For 9 hydrogen interstitials, the maximum shift of a host atom and maximum gap near the Fermi level were calculated with PBEsol using GPAW, and the results are given below.

| crystal | crystal structure | defect | max. shift of a host atom (Å) | max. gap near the Fermi level (eV) |
|---|---|---|---|---|
| Sr2Si | Pnma | H interstitial, cell of 25 atoms | 0.4 | 0.49 |
| ZnCdTe2 | P3m1 | H interstitial, cell of 37 atoms | 0.6 | 0.75 |
| Ga2CS | R3m | H interstitial, cell of 29 atoms | 0.6 | 0.96 |
| SrTiO3 | cubic perovskite | H interstitial, cell of 41 atoms | 0.2 | 1.05 |
| MgZn2TeSe2 | Cmc2_1 | H interstitial, cell of 25 atoms | 0.8 | 1.55 |
| Al2AsP | P3m1 | H interstitial, cell of 37 atoms | 0.3 | 1.72 |
| Na2Si2Se5 | Cmcm | H interstitial, cell of 37 atoms | 0.2 | 2.28 |
| ZrHfTi2O8 | Pm | H interstitial, cell of 25 atoms | 0.1 | 2.97 |
| SiO2 | P3_221 | H interstitial, cell of 28 atoms | 0.7 | 4.25 |

At the upper end of the range of maximum gap near the Fermi level lies the H interstitial in SiO2 with 4.25 eV. At the lower end lies the H interstitial in Sr2Si with 0.49 eV. In this table, the maximum gap near the Fermi level does not follow the maximum shift of a host atom in any clear way.